For 8 crystals that contain strontium, degree of spin polarisation near the Fermi level, volume per atom, maximum atomic spin moment and density were computed with LDA, using Quantum ESPRESSO 7.5, and are collected below.

| crystal | degree of spin polarisation (%) | volume per atom (Å³) | max. spin moment of an atom (μB) | density (g/cm³) |
|---|---|---|---|---|
| SrFeSO2 (P4/mmm) | 40.97 | 13.4 | 2.568 | 5.16 |
| SrFeO2 (P4/mmm) | 52.02 | 12.2 | 2.150 | 5.97 |
| SrFeO3 (cubic perovskite) | 31.69 | 10.5 | 2.551 | 6.05 |
| Sr2MnMoO6 (P4/mmm) | 1.70 | 11.4 | 2.425 | 6.16 |
| Sr2FeCoO6 (Fm-3m) | 60.97 | 10.4 | 2.394 | 6.18 |
| Sr2RuSnO6 (I4/m) | 95.05 | 12.3 | 1.028 | 6.65 |
| Sr2HfFeO6 (Fm-3m) | 100.00 | 11.6 | 1.532 | 7.26 |
| Sr2RuPbO6 (I4/m) | 81.78 | 13.2 | 1.131 | 7.31 |

There is a general tendency for a higher degree of spin polarisation near the Fermi level to come with a smaller maximum atomic spin moment. An exception is SrFeSO2 against Sr2MnMoO6. Its degree of spin polarisation near the Fermi level is higher (40.97 % against 1.70 %), yet its maximum atomic spin moment is larger (2.568 μB against 2.425 μB). Range of degree of spin polarisation near the Fermi level: from 1.70 % for Sr2MnMoO6 up to 100.00 % for Sr2HfFeO6.

With LDA, expect volumes a little below measurement and densities a little above. Whether every crystal listed here can actually be made is not settled by calculations like these, and some are known only on paper.